Calculated volume per atom, maximum atomic spin moment and formation energy are given here for 10 crystals of space group P6_3mc. The method is PBE+U, and the program is VASP.

| crystal | volume per atom (Å³) | max. spin moment of an atom (μB) | formation energy (eV/atom) |
|---|---|---|---|
| Sr4Gd3Cu3 | 32.8 | 7.1 | 0.028 |
| Eu2FeSb2 | 29.6 | 6.7 | -0.515 |
| Cs3K3FeO4 | 29.3 | 4.1 | -1.291 |
| Na3Gd3IrAs4 | 24.0 | 7.0 | -0.759 |
| EuCrSi3 | 17.3 | 6.7 | -0.319 |
| Sr3VBO7 | 15.4 | 0.0 | -3.012 |
| FeAg6O4 | 15.2 | 4.1 | -0.419 |
| MnZnCr3O8 | 11.2 | 4.4 | -1.989 |
| NbCr3Cu2O8 | 11.1 | 3.0 | -2.093 |
| Cr3Co2O8 | 10.3 | 2.7 | -1.822 |

The formation energy is highest for Sr4Gd3Cu3 (0.028 eV/atom). It is lowest for Sr3VBO7 (-3.012 eV/atom). The formation energy and the maximum atomic spin moment tend to rise together in this table. Compare FeAg6O4 with Na3Gd3IrAs4. The formation energy of FeAg6O4 is higher: -0.419 eV/atom against -0.759 eV/atom. The maximum atomic spin moment of FeAg6O4 is smaller: 4.1 μB against 7.0 μB. Split the table by whether the crystals contain oxygen. The 6 that do have a mean formation energy of -1.771 eV/atom. The others have a mean of -0.391 eV/atom.

Not every crystal listed here is known to be makeable. Some exist only as calculated structures.